## Crystals of space group P-3m1: density and minimum optical phonon frequency

Here we compare 14 crystals of space group P-3m1. For each, the table gives the density and minimum optical phonon frequency. These were calculated with PET-OMAD-S, using UPET 0.3.1.

| crystal | density (g/cm³) | min. optical phonon at Γ (cm⁻¹) |
|---|---|---|
| Cs2PtGe2 | 4.593 | -25.4 |
| Lu2ScIn9 | 8.658 | 36.6 |
| SrMg2Si2 | 2.508 | 125.3 |
| Y3Mg2Zn | 4.246 | 69.4 |
| SrHg2As2 | 8.378 | 40.6 |
| HfTaC2 | 13.119 | 85.7 |
| Mg2PbSe2S | 5.643 | 67.8 |
| Cs2AlCuCl6 | 3.614 | 18.7 |
| Bi2O3 | 10.216 | 62.6 |
| Al4W5 | 12.481 | 37.2 |
| Ca2TiNbSe6 | 4.886 | -83.3 |
| In3Ni2 | 8.834 | 108.5 |
| SrAl2Si2 | 2.967 | 115.6 |
| Ba2ZrTiTe6 | 6.233 | -33.4 |

The minimum optical phonon frequency and the density show no clear relation in this table. The highest density in the table is that of HfTaC2. The lowest is that of SrMg2Si2.

A phonon frequency below zero appears in this table. This sign denotes an imaginary frequency. So the structure is not stable in this form.